**Calculated maximum atomic spin moments for crystals that contain tungsten**

This table covers 7 crystals that contain tungsten. The columns give maximum atomic spin moments, calculated with PBEsol using CP2K. The crystal structures were relaxed beforehand with r2SCAN. Unlike the other columns, the mean atomic mass follows from the formula and was not calculated.

```json
[
  {"crystal": "Lu2WMoO8 (Immm)", "mean atomic mass (u)": 63.14, "max. spin moment of an atom (μB)": 0.000},
  {"crystal": "NiWPb2O6 (Fm-3m)", "mean atomic mass (u)": 75.29, "max. spin moment of an atom (μB)": 1.635},
  {"crystal": "CrWSbO (P4/nmm)", "mean atomic mass (u)": 93.40, "max. spin moment of an atom (μB)": 3.471},
  {"crystal": "Hf2TiWO8 (Pmmm)", "mean atomic mass (u)": 59.72, "max. spin moment of an atom (μB)": 0.000},
  {"crystal": "TiAl3Co3W (R-3m)", "mean atomic mass (u)": 61.18, "max. spin moment of an atom (μB)": 0.566},
  {"crystal": "Ti3WO8 (Immm)", "mean atomic mass (u)": 37.95, "max. spin moment of an atom (μB)": 0.194},
  {"crystal": "SrNiWPbO6 (F-43m)", "mean atomic mass (u)": 63.33, "max. spin moment of an atom (μB)": 1.630}
]
```

Lu2WMoO8 and SrNiWPbO6 have nearly the same mean atomic mass, 63.14 u and 63.33 u. Their maximum atomic spin moment differs clearly: 0.000 μB against 1.630 μB. Sorting by the mean atomic mass roughly sorts the crystals by the maximum atomic spin moment as well, in the same direction. The tendency does not hold for Lu2WMoO8 and Ti3WO8. Lu2WMoO8 has a higher mean atomic mass (63.14 u vs. 37.95 u). Its maximum atomic spin moment is nonetheless smaller (0.000 μB vs. 0.194 μB).